Work function and density of states near the Fermi level of films that contain palladium

I calculated the work function and density of states near the Fermi level of 7 films that contain palladium with PBE, using VASP 6.6.1, and collected the results in the table below. The geometries were relaxed with LDA in a separate step before I ran these calculations.

| crystal | crystal structure | film | work function (eV) | DOS within 0.2 eV of the Fermi level (states/eV per atom) |
|---|---|---|---|---|
| NiPd(11-20) | R-3m | 7.9 Å | 4.67 | 1.553 |
| Pd2Pt4Ge3(010) | Amm2 | 5.8 Å | 5.03 | 0.499 |
| Ni4PdSi2Ge(100) | – | 9 Å, Pd at the surface | 4.78 | 0.492 |
| MnPdGe(10-10) | P-62m | 10.0 Å | 4.46 | 0.471 |
| ZnPd(11-20) | R-3m | 4.2 Å | 4.38 | 0.402 |
| NiPdGe2(010) | Pmc2_1 | 17.8 Å | 4.26 | 0.396 |
| Ag2PdSn(100) | Pmmn | 9.3 Å | 4.58 | 0.363 |

Crystals with a larger work function mostly have a higher density of states near the Fermi level as well. This does not hold for Ag2PdSn(100) and ZnPd(11-20): Ag2PdSn(100) has the larger work function of the two, 4.58 eV against 4.38 eV, and still the lower density of states near the Fermi level, 0.363 states/eV per atom against 0.402 states/eV per atom. The work function ranges from 4.26 eV for NiPdGe2(010) up to 5.03 eV for Pd2Pt4Ge3(010).